This table summarizes calculated values of mean nearest-neighbour distance, ionisation energy and surface energy for 8 films that contain barium. Each value comes from r2SCAN, as implemented in VASP 6.6.1.

```
crystal         crystal structure    film  mean nearest-neighbour distance (Å)  ionisation energy (eV)  surface energy (J/m²)
BaS(11-20)              NiAs type  10.9 Å                                 3.09                     4.1                   0.68
BaCd2P2(11-20)              P-3m1   4.5 Å                                 2.68                     4.1                   0.64
Ba2HfO4(001)               I4/mmm   6.7 Å                                 2.30                     3.8                   0.58
BaWO4(001)                 I4_1/a   6.3 Å                                 1.94                     7.1                   0.43
BaNiF4(010)                Cmc2_1   7.2 Å                                 2.09                     6.7                   0.35
BaCl2(001)                   Pnma  14.0 Å                                 3.08                     7.0                   0.31
BaBr2(001)                   Pnma  14.8 Å                                 3.24                     6.6                   0.25
BaSnS2(010)                P2_1/c  18.1 Å                                 2.70                     4.0                   0.25
```

For these crystals, the surface energy and the mean nearest-neighbour distance appear to vary independently of one another. Of all entries, BaBr2(001) shows the largest mean nearest-neighbour distance and BaWO4(001) the smallest.